**A table of computed volume per atom, formation energy and maximum atomic spin moment for crystals that contain niobium**

We calculated the volume per atom, formation energy and maximum atomic spin moment of 12 crystals that contain niobium with PBE. The runs were done in VASP 6.6.1. The table below collects the results. Calculations of this kind do not establish that each crystal can be made. Some of these crystals exist only on paper.

```
crystal               volume per atom (Å³)  formation energy (eV/atom)  max. spin moment of an atom (μB)
Nb8V2Ge7 (P-31m)                      16.4                      -0.437                              0.00
Ta2NbCo2 (P4/mbm)                     15.2                      -0.095                              0.00
HfNb2Ga6Fe3 (Immm)                    15.1                      -0.316                              1.72
Nb5Fe4Si4 (I4/m)                      14.0                      -0.578                              0.00
Ti3Nb2Mn7 (P-3m1)                     13.5                      -0.178                              0.72
Nb2Fe3Si (P-3m1)                      13.3                      -0.417                              1.60
TiNbFe4 (F-43m)                       12.9                      -0.223                              1.61
HfTi2NbO8 (C222)                      12.8                      -3.052                              0.28
Nb2V2AlB3 (P6_3/mmc)                  12.7                      -0.410                              0.00
TaNbNi6 (P4/mmm)                      12.5                      -0.176                              0.32
NbV2MoO8 (Pm)                         11.0                      -2.313                              1.58
Nb2CoC2 (P4/mbm)                      10.7                       0.022                              0.22
```

The table gives no clear link between the volume per atom and the maximum atomic spin moment.